### Films with (100) faces that contain phosphorus: band gap, surface energy and electron affinity

The table gives calculated values of the band gap, surface energy and electron affinity for 16 films with (100) faces that contain phosphorus. The calculations were done in GPAW with PBE.

| crystal | crystal structure | film | band gap (eV) | surface energy (J/m²) | electron affinity (eV) |
|---|---|---|---|---|---|
| AlGa2As2P(100) | Imm2 | 4.0 Å | 1.9 | 0.57 | 3.49 |
| Al4GaAs2P3(100) | Imm2 | 4.0 Å | 2.2 | 0.66 | 3.50 |
| In5AsP4(100) | Imm2 | 4.2 Å | 1.8 | 0.45 | 3.56 |
| In2AsP(100) | Pmn2_1 | 4.3 Å | 1.7 | 0.41 | 3.57 |
| In5SbAs2P2(100) | Imm2 | 4.4 Å | 1.5 | 0.37 | 3.63 |
| Al2InP3(100) | Cmc2_1 | 17.9 Å | 1.7 | 0.77 | 3.93 |
| Ga2AsP(100) | Pmn2_1 | 7.9 Å | 1.2 | 0.63 | 3.97 |
| Ga3Sb2P(100) | I-4m2 | 8.5 Å | 0.4 | 0.49 | 4.03 |
| Ga6AsP5(100) | C2 | 11.8 Å | 1.2 | 0.78 | 4.05 |
| Al2InAs2P(100) | Imm2 | 8.2 Å | 1.2 | 0.64 | 4.07 |
| Al2GaP3(100) | I-4m2 | 7.7 Å | 1.4 | 0.84 | 4.26 |
| AlPO4(100) | I-4 | 10.2 Å | 3.9 | 1.04 | 4.52 |
| Al3B2P5(100) | Imm2 | 7.2 Å | 0.9 | 0.85 | 4.54 |
| Al2AsP(100) | P-4m2 | 9.9 Å | 0.8 | 0.80 | 4.60 |
| Al2GaAs2P(100) | I-4m2 | 6.0 Å | 0.3 | 0.80 | 4.87 |
| VPO4(100) | I-4 | 7.9 Å | 0.5 | 0.65 | 6.29 |

Looking at the electron affinity, the two ends of the range are VPO4(100) with 6.29 eV and AlGa2As2P(100) with 3.49 eV. As a rough trend, the electron affinity is smaller for crystals whose band gap is larger. An exception is AlPO4(100): its band gap is larger than that of In5SbAs2P2(100) (3.9 eV against 1.5 eV), yet its electron affinity is larger (4.52 eV against 3.63 eV).